Results for crystals that contain oxygen: band gaps

We calculate the band gaps of 13 crystals that contain oxygen with vdW-DF-cx, using VASP, and collect the results in the table below. A relaxation with r2SCAN precedes these calculations and fixes the structures. We take the mean atomic mass directly from the formula, not from the calculations.

```
crystal                   mean atomic mass (u)  band gap (eV)
LiNbO3 (R3c)                              29.6           3.49
SiGe3O8 (Pmmm)                            31.2           2.53
SrTiO3 (I4/mcm)                           36.7           1.87
NbRuO4 (Pmn2_1)                           43.0           0.00
HfTiO4 (Pmmm)                             48.4           1.88
TaNbO5 (P2_1/m)                           50.6           2.21
KTaO3 (cubic perovskite)                  53.6           2.13
TiBiO3 (R-3c)                             61.0           0.00
Ba2PdO3 (Immm)                            71.5           0.00
IrW3O8 (Immm)                             72.6           0.00
FePbO2 (Cmcm)                             73.8           0.00
NiPbO2 (Cmcm)                             74.5           0.16
In2TeO2 (I4/mmm)                          77.8           0.00
```

- Sorting by mean atomic mass, we find that the band gap mostly falls as the mean atomic mass rises.
- NiPbO2 departs from this tendency. Its mean atomic mass is higher than that of NbRuO4 (74.5 u against 43.0 u), but its band gap is larger (0.16 eV against 0.00 eV).
- Another exception concerns TaNbO5 and SrTiO3. The mean atomic mass of TaNbO5 reaches 50.6 u, while that of SrTiO3 is 36.7 u, but the band gap of TaNbO5 is larger at 2.21 eV compared with 1.87 eV for SrTiO3.